The table below collects the mean nearest-neighbour distance and density for 17 crystals that contain gold, computed with PBEsol in VASP. The mean atomic mass column isn't a calculated result, since it simply follows from the formula. Some of these crystals exist only on paper, and calculations of this kind cannot tell whether all of them can be made.

| crystal | mean nearest-neighbour distance (Å) | density (g/cm³) | mean atomic mass (u) |
|---|---|---|---|
| Na3AuO3 (P4_2/mnm) | 2.1174 | 5.2 | 45 |
| GaAu2BC2 (P-6m2) | 2.1180 | 10.9 | 83 |
| CaAgAuSiS4 (C2) | 2.2886 | 4.9 | 63 |
| Cu2AuAsS4 (P-42m) | 2.2928 | 5.7 | 66 |
| In3Ni6CuAu2 (Pmm2) | 2.4887 | 10.2 | 96 |
| Ca2AuN (Cmcm) | 2.4956 | 6.3 | 73 |
| KAuO (P6_3/mmc) | 2.5454 | 7.2 | 84 |
| Fe6AuSn4 (R-3m) | 2.5459 | 9.8 | 92 |
| Au3Pd3Ir4 (Pmmn) | 2.6933 | 18.5 | 168 |
| RbAl6Au4 (P-6m2) | 2.6954 | 8.5 | 94 |
| LiAuSb (half-Heusler) | 2.7405 | 8.5 | 109 |
| AuSn3 (P4/mmm) | 2.7787 | 9.0 | 138 |
| Ag9Au5 (P3m1) | 2.8569 | 13.8 | 140 |
| AgAuSn8 (C222) | 2.8595 | 8.4 | 125 |
| InAg3Au (Cm) | 2.8659 | 11.8 | 127 |
| Ag2AuSn (P-6m2) | 2.8862 | 11.7 | 133 |
| Hf4ZnAu (C2/m) | 2.8974 | 13.9 | 163 |

On the whole, mean nearest-neighbour distance and mean atomic mass go up together, in the sense that crystals whose mean nearest-neighbour distance is larger mostly have a higher mean atomic mass. Take AgAuSn8 and Au3Pd3Ir4, though. The mean nearest-neighbour distance of AgAuSn8 is larger, 2.8595 Å to 2.6933 Å, but its mean atomic mass, at 125 u, is lower than the 168 u of Au3Pd3Ir4. If we look down the mean nearest-neighbour distance column, Hf4ZnAu has the largest mean nearest-neighbour distance, 2.8974 Å, while Na3AuO3 has the smallest mean nearest-neighbour distance, 2.1174 Å.